# Computed density of states near the Fermi level and work function of films with (010) faces

The table lists the density of states near the Fermi level and work function of 7 films with (010) faces, all calculated with PBEsol in SIESTA. No relaxation was performed at this stage. The structures had already been relaxed with r2SCAN.

```
crystal,crystal structure,film,DOS within 0.2 eV of the Fermi level (states/eV per atom),work function (eV)
Cu2GeS3(010),Imm2,16.5 Å,0.068,4.795
NiPdSi2(010),Pmn2_1,10.7 Å,0.326,4.676
TaAsP(010),C2/m,8.3 Å,0.371,4.515
Cu2Pt(010),P2_1/m,6.8 Å,0.484,4.484
W3MoSi8(010),Cmmm,3.9 Å,1.052,4.429
TiNb2N3(010),Cmcm,22.9 Å,0.409,3.272
Ca3Au(010),Pnma,14.6 Å,0.824,1.480
```

The work function ranges from 1.480 eV for Ca3Au(010) to 4.795 eV for Cu2GeS3(010). On the whole, the density of states near the Fermi level is lower where the work function is larger.

A departure from this is found for Cu2Pt(010) and TiNb2N3(010). Although the work function of Cu2Pt(010) is larger (4.484 eV versus 3.272 eV), its density of states near the Fermi level is higher (0.484 states/eV per atom versus 0.409 states/eV per atom). The work function hardly separates TaAsP(010) (4.515 eV) from W3MoSi8(010) (4.429 eV), yet the density of states near the Fermi level does, at 0.371 states/eV per atom and 1.052 states/eV per atom.